## Computed substitution energy and maximum gap near the Fermi level of point defects in crystals that contain cadmium

Below are the substitution energy and maximum gap near the Fermi level of 9 point defects in crystals that contain cadmium. None of these numbers are measured. They come from PBE calculations done in Quantum ESPRESSO.

```
crystal,crystal structure,defect,substitution energy (eV),max. gap near the Fermi level (eV)
Cd4Te3Se,P3m1,"S-doped, cell of 32 atoms",-0.238,0.28
Zn2CdO3,P3m1,"Al-doped, cell of 24 atoms",-4.604,0.34
Zn2In2CdO6,R3m,"Al-doped, cell of 44 atoms",-3.710,0.48
CdPtF6,R-3,"Ga-doped, cell of 32 atoms",-0.437,0.63
ZnCdSeS,P3m1,"N-doped, −1% biaxial strain in the (0001) plane, cell of 36 atoms",3.392,0.95
Zn2CdSeS2,Imm2,"Cl-doped, cell of 30 atoms",0.706,1.13
AlInCdO4,Imma,"Ga-doped, cell of 28 atoms",-0.213,1.31
Zn2CdS3,R3,"Cl-doped, cell of 24 atoms",1.224,1.36
Lu2CdS4,spinel,"Bi-doped, cell of 28 atoms",2.036,1.50
```

The maximum gap near the Fermi level is largest for Bi-doped Lu2CdS4, with 1.50 eV, and smallest for S-doped Cd4Te3Se, with 0.28 eV. On the whole, the substitution energy rises along with the maximum gap near the Fermi level: where the maximum gap near the Fermi level is larger, the substitution energy is usually higher too. Al-doped Zn2In2CdO6 and S-doped Cd4Te3Se are a case where the trend breaks. Although Al-doped Zn2In2CdO6 has the larger maximum gap near the Fermi level, at 0.48 eV versus 0.28 eV, its substitution energy is lower, at -3.710 eV versus -0.238 eV. Splitting the table helps here: the 4 crystals that contain sulfur average 1.23 eV in maximum gap near the Fermi level, the others 0.61 eV.

The defect energies are for neutral defects, with atoms exchanged with the pure elements.